Crystals of space group P4/mmm: minimum direct gap, elastic constant C11, bulk modulus and elastic constant C33

The table lists the minimum direct gap, elastic constant C11, bulk modulus and elastic constant C33 of 13 crystals of space group P4/mmm, calculated with PBEsol in VASP.

```
crystal    minimum direct gap (eV)  C11 (GPa)  bulk modulus (GPa)  C33 (GPa)
K3Ta2NbO9                      2.2      443.3              199.46     442.63
LuAlN2                         0.9      436.8              209.45     419.05
YScAl2O6                       2.5      407.0              215.71     410.13
RbHf2InO6                      1.6      275.9              145.86     382.92
BaZrAl2O6                      2.1      342.4              201.02     354.51
Sc3InN4                        0.2      409.4              202.72     353.79
ZrHfPb2O6                      2.4      286.5              175.72     342.70
Ca2TaAlO6                      2.3      408.4              188.67     323.89
Li2AgN                         0.8       95.2               53.33     257.65
MgCdO2                         2.0      250.3              150.54     241.06
CsBe4P3                        0.8      153.8               56.56      90.32
CsMg4As2P                      1.2       83.0               29.61      41.39
K2PtBr4                        1.4       27.9               12.30      19.81
```

- Range of the bulk modulus: from 12.30 GPa for K2PtBr4 to 215.71 GPa for YScAl2O6.
- Bulk modulus and elastic constant C11 mostly rise together: a higher bulk modulus usually means a higher elastic constant C11.
- An exception: the bulk modulus of YScAl2O6 is higher than that of K3Ta2NbO9 (215.71 GPa against 199.46 GPa), but its elastic constant C11 is lower (407.0 GPa against 443.3 GPa).